The volume per atom, minimum direct gap and density of crystals that contain aluminium

The following table summarises calculated volume per atom, minimum direct gap and density for 8 crystals that contain aluminium, obtained with PBE in CP2K 2026.2.

```
crystal      structure  volume per atom (Å³)  minimum direct gap (eV)  density (g/cm³)
AlBN2               Cm                   8.8                      2.8            3.096
AlInS3             R3c                  20.0                      1.4            3.947
ScAl2InN4        P-42m                  12.8                      2.5            4.359
InAlSb2          P-4m2                  33.3                      0.3            4.800
Y2AlGa2InN6         P1                  14.2                      2.2            5.292
Al3BiO6             Cm                  12.0                      0.4            5.343
Al2Au2TeSe3         C2                  26.4                      0.9            6.390
LuAlO3             R3m                  11.6                      3.7            7.140
```

The two ends of the range in minimum direct gap are marked by LuAlO3, with 3.7 eV, and by InAlSb2, with 0.3 eV. Sorting the crystals by volume per atom reveals a general tendency for the minimum direct gap to be smaller where the volume per atom is larger.

Comparing AlInS3 with Al3BiO6 shows a departure from the tendency: AlInS3 has the larger volume per atom (20.0 Å³ versus 12.0 Å³) but the larger minimum direct gap (1.4 eV versus 0.4 eV). Separating the table into the 3 crystals that contain nitrogen and the rest gives mean values of the minimum direct gap of 2.5 eV and 1.3 eV respectively. Some of these crystals exist only on paper, and calculations of this kind do not reveal whether they can be made.